I calculated the surface energy and density of states near the Fermi level of 12 films that contain carbon with PBEsol, using the unnamed plane-wave code, and the values are collected below.

| crystal | crystal structure | film | surface energy (J/m²) | DOS within 0.2 eV of the Fermi level (states/eV per atom) |
|---|---|---|---|---|
| TaVC2(110) | P4/mmm | 8.6 Å | 1.626 | 0.544 |
| Ta2C(11-20) | R-3m | 4.6 Å | 3.498 | 0.774 |
| TaC(110) | rock salt | 14.1 Å | 3.605 | 0.392 |
| Nb4C3(11-20) | R-3m | 7.8 Å | 3.493 | 0.621 |
| Mo3P2C(10-10) | R32 | 9.4 Å | 2.533 | 0.533 |
| LaC2(001) | I4/mmm | 9.8 Å | 0.928 | 0.399 |
| ScTaC2(11-20) | R-3m | 7.9 Å | 3.461 | 0.346 |
| ZrCoBC(100) | P4/nmm | 5.0 Å | 3.199 | 0.733 |
| TaNb3V2C6(100) | C2/m | 9.2 Å | 3.247 | 0.460 |
| TiTaC(11-20) | P3m1 | 10.7 Å | 3.266 | 0.814 |
| Ti3CN2(100) | C2/m | 9.0 Å | 3.573 | 0.410 |
| Sc3RuC4(100) | Immm | 8.2 Å | 2.311 | 0.588 |

The surface energy and the density of states near the Fermi level do not appear to be related in any clear way here. Nb4C3(11-20) and ScTaC2(11-20) are almost equal in surface energy, at 3.493 J/m² and 3.461 J/m². Their densities of states near the Fermi level, 0.621 states/eV per atom and 0.346 states/eV per atom, are clearly apart.